**Computed net spin moment per atom and degree of spin polarisation near the Fermi level in crystals that contain oxygen**

We calculated the net spin moment per atom and degree of spin polarisation near the Fermi level of 16 crystals that contain oxygen with LAK in VASP 6.6.1 and give the results in the table. These values rest on structures relaxed earlier with PBEsol.

\begin{tabular}{lrrr}
\hline
crystal & structure & net moment per atom (μB) & degree of spin polarisation (\%) \\
\hline
ScMn2InO6 & P-3m1 & 0.8 & 100.0 \\
Ba2VSbO6 & Fm-3m & 0.2 & 100.0 \\
Ba2FeWO6 & Fm-3m & 0.4 & 100.0 \\
CoO & rock salt & 1.5 & 100.0 \\
TiNbO4 & P4/mmm & 0.2 & 100.0 \\
LaMnO3 & cubic perovskite & 0.8 & 99.9 \\
La2AlRuO6 & Fm-3m & 0.1 & 99.7 \\
BaSrRuO4 & I4mm & 0.3 & 98.1 \\
MnCoAg2O4 & I-4m2 & 1.0 & 45.5 \\
Sc2CrN2O2 & P-6m2 & 0.2 & 42.3 \\
MnFeBi2O6 & R3 & 0.8 & 24.5 \\
HfVCu2O4 & P4/mmm & 0.4 & 21.9 \\
LaScNiO4 & I4mm & 0.3 & 19.1 \\
La2HfMnO6 & P4/mmm & 0.4 & 9.0 \\
LuScNiO4 & I4mm & 0.3 & 6.6 \\
FeAgO2 & R-3m & 0.6 & 1.9 \\
\hline
\end{tabular}

In this table the net spin moment per atom and the degree of spin polarisation near the Fermi level show no clear relation. Split by whether they contain barium, the crystals give mean degrees of spin polarisation near the Fermi level of 99.4 % (the 3 that do) and 51.6 % (the rest).